## The distance to the site's neighbours and change in volume per atom of point defects in crystals that contain antimony from calculation

For 11 point defects in crystals that contain antimony, the distance to the site's neighbours and change in volume per atom listed in the table are results of calculations carried out with VASP at the PBE level.

| crystal | crystal structure | defect | mean distance to neighbours (Å) | change in volume (%) |
|---|---|---|---|---|
| NbSb2 | C2/m | 16.7% W | 2.922 | -0.871 |
| In4Sb3As | P-43m | 25% Sn | 2.883 | 3.014 |
| SrZn2Sb2 | P-3m1 | Mg-doped, cell of 30 atoms | 2.839 | 0.789 |
| Sb | R-3m | 6.25% Ge | 2.807 | -1.998 |
| Ga5In3Sb8 | Pm | Au-doped, cell of 32 atoms | 2.718 | -0.168 |
| Ga2SbAs | P3m1 | Cd-doped, cell of 36 atoms | 2.701 | 0.757 |
| Al3BSb2As2 | Pmm2 | Ge-doped, cell of 32 atoms | 2.680 | 3.032 |
| GaSb | wurtzite | Zn-doped, cell of 36 atoms | 2.646 | -0.970 |
| In2SbP | P3m1 | Ge-doped, cell of 36 atoms | 2.640 | -1.293 |
| Ga5SbAs2P2 | R3m | Hg-doped, cell of 30 atoms | 2.625 | 0.771 |
| KAg2SbS4 | I-42m | Mn-doped, cell of 32 atoms | 2.378 | -0.288 |

The largest distance to the site's neighbours in the set belongs to NbSb2 with 16.7% W (2.922 Å), and the smallest to Mn-doped KAg2SbS4 (2.378 Å). Within this table, the change in volume per atom and the distance to the site's neighbours show no clear relation to each other.